Calculations with SevenNet-0 in SevenNet gave the bulk modulus and Young's modulus of 10 crystals of space group Cm. The table shows the results. The mean atomic mass comes from the chemical formula, not from the calculations.

| crystal | bulk modulus (GPa) | mean atomic mass (u) | Young's modulus (GPa) |
|---|---|---|---|
| Si7Ge3 | 78.0 | 41 | 97 |
| In2Cd3SnO8 | 102.0 | 58 | 69 |
| MgCd4HgSe3S3 | 46.8 | 84 | 39 |
| MgZnSe2 | 50.5 | 62 | 52 |
| ScAlGaInSe6 | 35.1 | 73 | 31 |
| Al3GaIn2P3N3 | 82.4 | 43 | 78 |
| Si6Ge4SnC | 69.9 | 49 | 68 |
| LuGaO3 | 47.8 | 59 | 60 |
| Mg4CdO5 | 107.8 | 29 | 107 |
| NaMn2HO5 | 49.6 | 24 | 48 |

In most cases, a higher Young's modulus comes with a higher bulk modulus. An exception is Si7Ge3. Its Young's modulus of 97 GPa is higher than the 69 GPa of In2Cd3SnO8. Its bulk modulus of 78.0 GPa is lower than the 102.0 GPa of In2Cd3SnO8. Mg4CdO5 has the highest bulk modulus in the table, 107.8 GPa. ScAlGaInSe6 has the lowest, 35.1 GPa.